**Films that contain tellurium: electron affinity, ionisation energy and band gap**

The following table holds calculated electron affinity, ionisation energy and band gap for 6 films that contain tellurium. We run all calculations with RPBE in Quantum ESPRESSO. We take the structures from an earlier relaxation with PBE.

| crystal | crystal structure | film | electron affinity (eV) | ionisation energy (eV) | band gap (eV) |
|---|---|---|---|---|---|
| SrTe(110) | rock salt | 9.5 Å | 2.316 | 4.2 | 1.875 |
| Ge2PbTe3(11-20) | – | 13 Å, Pb at the surface | 3.485 | 4.0 | 0.557 |
| Ge2SnTe3(11-20) | – | 13 Å, Sn at the surface | 3.754 | 4.0 | 0.239 |
| GeTe(11-20) | – | 13 Å, Ge at the surface | 3.970 | 4.7 | 0.694 |
| CdGe2Te3(11-20) | – | 13 Å, Cd at the surface | 4.075 | 4.6 | 0.498 |
| TeS3(111) | Im-3m | 9.6 Å | 5.221 | 5.5 | 0.269 |

The table places TeS3(111) at one end of the electron affinity range, with 5.221 eV, and SrTe(110) at the other, with 2.316 eV. In most cases, a higher ionisation energy goes together with a larger electron affinity. Compare SrTe(110) with Ge2SnTe3(11-20): SrTe(110) has the higher ionisation energy, 4.2 eV against 4.0 eV, while its electron affinity of 2.316 eV is smaller than the 3.754 eV of Ge2SnTe3(11-20).